Elastic constant C11, basal-plane thermal expansion coefficient at 300 K and lattice parameter c for a set of crystals with the wurtzite structure

For 13 crystals with the wurtzite structure, we calculated elastic constant C11, basal-plane thermal expansion coefficient at 300 K and lattice parameter c with PET-OMAD-S, using UPET. The results are given in the following table.

```
crystal,C11 (GPa),basal-plane thermal expansion coefficient at 300 K (×10⁻⁶/K),c (Å)
MgTe,52.14,0.9,7.41
CuBr,66.23,29.8,6.50
InSb,70.97,-3.0,7.57
AlSb,89.39,1.4,7.14
ZnSe,106.10,9.0,6.54
AlAs,121.88,3.7,6.59
ZnS,125.46,8.6,6.21
AlP,140.90,3.7,6.34
BeS,183.13,4.8,5.63
GaN,333.29,3.8,5.19
AlN,370.09,4.2,4.99
BeO,413.68,5.9,4.38
BN,881.48,1.6,4.20
```

The elastic constant C11 ranges from 52.14 GPa for MgTe to 881.48 GPa for BN. There is a general tendency for the elastic constant C11 to be lower in crystals whose lattice parameter c is larger.

An exception is found in AlSb and CuBr. The lattice parameter c is 7.14 Å for AlSb and 6.50 Å for CuBr, so AlSb has the larger lattice parameter c, while its elastic constant C11, 89.39 GPa, is higher than that of CuBr, 66.23 GPa. The mean elastic constant C11 is 136.99 GPa for the crystals outside the group of 3 that contain nitrogen, and 528.29 GPa within that group. For BN 881.48 GPa, AlN 370.09 GPa, GaN 333.29 GPa, where a single element is exchanged for heavier members of its group, each step lowers the elastic constant C11.